# Crystals of space group R3m that contain arsenic: minimum direct gap and lattice parameter a

The table below gives the minimum direct gap and lattice parameter a of 6 crystals of space group R3m that contain arsenic, calculated with PBE+D3 in SIESTA 5.4.2. Unlike the other columns, the mean atomic mass needs no calculation, since the formula alone fixes it.

| crystal | mean atomic mass (u) | minimum direct gap (eV) | a (Å) |
|---|---|---|---|
| Al2AsP | 40.0 | 2.2 | 3.97 |
| Al5As3P2 | 42.2 | 2.2 | 3.98 |
| Al3InAs2P2 | 50.9 | 1.7 | 4.05 |
| Ga5As3P2 | 63.5 | 0.7 | 3.99 |
| Ga2In3AsP4 | 68.3 | 0.4 | 4.12 |
| AlInAs2 | 72.9 | 0.6 | 4.19 |

As a rule, the crystals with a higher mean atomic mass have a smaller minimum direct gap, though the rule is not strict. AlInAs2 and Ga2In3AsP4 run against this: AlInAs2 has the higher mean atomic mass (72.9 u against 68.3 u), yet its minimum direct gap is larger (0.6 eV against 0.4 eV). Averaged over the 3 crystals that contain indium, the minimum direct gap is 0.9 eV, compared with 1.7 eV for the remaining ones.